## Table of gap between filled and empty levels and distance to the site's neighbours for point defects in crystals that contain oxygen

This table gives the gap between filled and empty levels and distance to the site's neighbours of 13 point defects in crystals that contain oxygen. The values come from SG4 calculations run in VASP 6.6.1.

| crystal | crystal structure | defect | gap between filled and empty levels (eV) | mean distance to neighbours (Å) |
|---|---|---|---|---|
| SrO | rock salt | Se-doped, cell of 32 atoms | 2.89 | 2.81 |
| ZrO2 | P2_1/c | Ce-doped, cell of 24 atoms | 2.09 | 2.26 |
| SrSiO3 | cubic perovskite | Ge-doped, cell of 40 atoms | 2.29 | 1.89 |
| Al2O3 | R-3c | Co-doped, cell of 70 atoms | 1.88 | 1.92 |
| BaTiO3 | Amm2 | Y-doped, cell of 40 atoms | 0.00 | 2.73 |
| Ta2O5 | Cmmm | 8.33% Bi | 1.57 | 2.07 |
| ZnO | zinc blende | 6.25% H | 0.00 | 2.00 |
| MgAl2O4 | Cmcm | 6.25% S | 3.84 | 2.21 |
| Al4Bi2O9 | Pbam | Se-doped, cell of 30 atoms | 1.89 | 2.48 |
| Ca3SnO | Pm-3m | Ge-doped, cell of 40 atoms | 0.00 | 3.35 |
| ZrGeO4 | I4_1/a | Hf-doped, cell of 24 atoms | 4.00 | 2.18 |
| ZnSnO3 | R3c | Ge-doped, cell of 40 atoms | 1.22 | 1.95 |
| Ba2In2O5 | Ima2 | Se-doped, cell of 36 atoms | 0.84 | 2.52 |

The distance to the site's neighbours varies without a clear pattern when the crystals are compared by gap between filled and empty levels. The distance to the site's neighbours ranges from 1.89 Å for Ge-doped SrSiO3 to 3.35 Å for Ge-doped Ca3SnO.